## Lattice parameter a, elastic constant C12 and Young's modulus of crystals with the zinc-blende structure

For this table we took 12 crystals with the zinc-blende structure and ran PET-OMat-S calculations in UPET to get their lattice parameter a, elastic constant C12 and Young's modulus.

```
crystal,a (Å),C12 (GPa),Young's modulus (GPa)
CoN,4.249,222.1,94
NiN,4.317,201.7,53
TaC,4.835,189.1,160
SnC,5.082,78.9,211
GaP,5.506,51.5,123
AlAs,5.733,48.5,100
InP,5.959,44.8,78
BeTe,5.667,36.4,96
AlSb,6.230,36.4,71
GaSb,6.216,31.2,74
GaBi,6.472,27.3,47
SiPb,6.299,26.7,67
```

Crystals whose lattice parameter a was larger usually had an elastic constant C12 that was lower, with some exceptions. InP and BeTe were among the cases that broke the trend. With 5.959 Å, InP had a lattice parameter a that was larger than the 5.667 Å of BeTe, and still its elastic constant C12 of 44.8 GPa was higher than the 36.4 GPa of BeTe. Looking down the elastic constant C12 column, CoN came out on top with 222.1 GPa, while SiPb was at the other end with 26.7 GPa.